### Computed density of states near the Fermi level, distance to the site's neighbours, maximum atomic spin moment and change in volume per atom of selected point defects in crystals that contain cobalt

Table contents: density of states near the Fermi level, distance to the site's neighbours, maximum atomic spin moment and change in volume per atom of 10 point defects in crystals that contain cobalt, from PBEsol calculations performed with the unnamed plane-wave code.

| crystal | crystal structure | defect | DOS within 0.4 eV of the Fermi level (states/eV per atom) | mean distance to neighbours (Å) | max. spin moment of an atom (μB) | change in volume (%) |
|---|---|---|---|---|---|---|
| CoPtO2 | R-3m | Re-doped, cell of 28 atoms | 0.371 | 1.941 | 0.7 | 0.050 |
| Al4CoNi3 | Im-3m | Si-doped, cell of 32 atoms | 0.539 | 2.408 | 0.4 | -0.639 |
| MnAlCo2 | Heusler | 25% Ni | 0.514 | 2.458 | 2.8 | 1.633 |
| CoCu4 | C2/m | 4.17% Ni | 0.733 | 2.497 | 1.4 | -0.342 |
| Co5Ni4 | I4/mmm | Pd-doped, cell of 27 atoms | 1.092 | 2.507 | 1.7 | 1.777 |
| Co3NiB2 | Cmmm | 16.7% Pt | 0.975 | 2.523 | 0.9 | 5.872 |
| CoRu | P3m1 | 6.25% Ni | 1.181 | 2.578 | 1.4 | -0.794 |
| CoRh | Amm2 | Fe-doped, −1.2% biaxial strain in the (10-10) plane, cell of 32 atoms | 1.255 | 2.589 | 2.7 | 0.073 |
| Fe5Co2Ni2Pt | P4mm | 10% Au | 0.930 | 2.601 | 2.9 | 2.369 |
| CoCuAg | P3m1 | 25% Mn | 0.792 | 2.645 | 3.3 | 1.565 |

The data show a general trend of density of states near the Fermi level rising with distance to the site's neighbours. CoCuAg with 25% Mn deviates from this trend: its distance to the site's neighbours (2.645 Å) exceeds that of Pd-doped Co5Ni4 (2.507 Å), yet its density of states near the Fermi level (0.792 states/eV per atom) is lower than that of Pd-doped Co5Ni4 (1.092 states/eV per atom). The density of states near the Fermi level ranges from 0.371 states/eV per atom for Re-doped CoPtO2 to 1.255 states/eV per atom for Fe-doped CoRh.